Calculated density and mean nearest-neighbour distance of crystals with the rock-salt structure

In this example, 11 crystals with the rock-salt structure are compared. Their density and mean nearest-neighbour distance were calculated with rev-vdW-DF2, using CP2K. No calculation is needed for the mean atomic mass, since it follows from the formula of each crystal.

```
crystal  density (g/cm³)  mean nearest-neighbour distance (Å)  mean atomic mass (u)
HfC                 12.8                                2.314                 95.25
YSe                  5.9                                2.873                 83.94
SrSe                 4.5                                3.140                 83.30
LaN                  6.8                                2.656                 76.46
SnS                  4.9                                2.943                 75.38
InP                  5.7                                2.775                 72.90
SrS                  3.6                                3.014                 59.84
ZrN                  7.2                                2.298                 52.62
NbC                  7.7                                2.245                 52.46
GeS                  4.2                                2.735                 52.34
NaBr                 3.2                                2.974                 51.45
```

It can be seen that density and mean nearest-neighbour distance mostly run in opposite directions: the crystals with a higher density usually have a smaller mean nearest-neighbour distance. An exception to this tendency is formed by YSe and GeS. The density of YSe is higher (5.9 g/cm³ against 4.2 g/cm³), yet its mean nearest-neighbour distance (2.873 Å) is larger than that of GeS (2.735 Å).